Calculated formation energy, mean nearest-neighbour distance and density of crystals that contain tin

For this screening we calculated the formation energy, mean nearest-neighbour distance and density of 13 crystals that contain tin using PBEsol as implemented in GPAW, and the results are collected in the table. One column, the mean atomic mass, is simply worked out from the formula rather than calculated.

| crystal | formation energy (eV/atom) | mean nearest-neighbour distance (Å) | mean atomic mass (u) | density (g/cm³) |
|---|---|---|---|---|
| SiGeSnPbO8 (Pmmm) | −1.5912 | 1.92 | 46.22 | 7.008 |
| BaSrTiSnO6 (F-43m) | −2.7526 | 2.15 | 48.75 | 6.248 |
| SnC (P6_3mc) | 0.7400 | 2.17 | 65.36 | 6.846 |
| Si5Sn3 (P-43m) | 0.1304 | 2.47 | 62.07 | 4.122 |
| MnCoSn (P6_3/mmc) | 0.0121 | 2.53 | 77.53 | 9.192 |
| SiGe4Sn2Pb (Pm) | 0.1481 | 2.55 | 95.40 | 5.820 |
| CuPd2Sn (P-6m2) | −0.1390 | 2.60 | 98.77 | 9.310 |
| SiSn2Pb (P3m1) | 0.2156 | 2.67 | 118.18 | 6.150 |
| ZnCdSn2Sb4 (I-4) | −0.0059 | 2.70 | 112.78 | 5.790 |
| CdAuSn8 (C222) | −0.0462 | 2.88 | 125.91 | 8.186 |
| AgAu2Sn (Pmm2) | −0.0991 | 2.91 | 155.13 | 13.964 |
| Ge3Sn (Fm-3m) | 0.2322 | 2.98 | 84.15 | 6.876 |
| Y2ZnPdSn4 (P4/mmm) | −0.5852 | 3.09 | 103.06 | 7.857 |

Sorting the table by mean nearest-neighbour distance shows that the mean atomic mass mostly increases along with it, in the sense that a larger mean nearest-neighbour distance tends to go with a higher mean atomic mass. An exception to this trend shows up with Ge3Sn and SiSn2Pb. Although Ge3Sn has the larger mean nearest-neighbour distance of the two (2.98 Å against 2.67 Å), its mean atomic mass is lower, at 84.15 u against 118.18 u. The same happens with Y2ZnPdSn4 and CdAuSn8. Although Y2ZnPdSn4 has the larger mean nearest-neighbour distance of the two (3.09 Å versus 2.88 Å), its mean atomic mass is lower, with 103.06 u for Y2ZnPdSn4 against 125.91 u for CdAuSn8. Y2ZnPdSn4 stands out with the largest mean nearest-neighbour distance in the table (3.09 Å), and SiGeSnPbO8 has the smallest mean nearest-neighbour distance (1.92 Å). Whether all of these crystals can be made is not something calculations of this kind can answer. Some exist only on paper.